# Computed volume per atom and Debye temperature for crystals of space group Imma

We calculate volume per atom and Debye temperature for 8 crystals of space group Imma with PET-MAD-S 1.6+D3(BJ), running UPET, and list the results below.

```
crystal    volume per atom (Å³)  elastic Debye temperature (K)
LiWAsO6                   13.14                          617.7
LiBiTeO6                  15.45                          457.7
LiMoBiO6                  15.67                          488.3
ZrHfSi2S2                 16.56                          478.9
ZnCdSiS4                  19.10                          317.2
ZnCdGeS4                  19.87                          295.7
HfSnS4                    22.89                          275.2
LiBiI4                    36.99                          122.2
```

For the Debye temperature, LiWAsO6 leads the table with 617.7 K, and LiBiI4 comes last with 122.2 K. The table shows the volume per atom mostly running against the Debye temperature: higher Debye temperature, smaller volume per atom.

Compare LiMoBiO6 with LiBiTeO6: the Debye temperature of LiMoBiO6 is higher (488.3 K against 457.7 K), and still its volume per atom is larger, at 15.67 Å³ against 15.45 Å³. Averaged over the 3 crystals that contain oxygen, the Debye temperature is 521.2 K, against 297.8 K for the rest.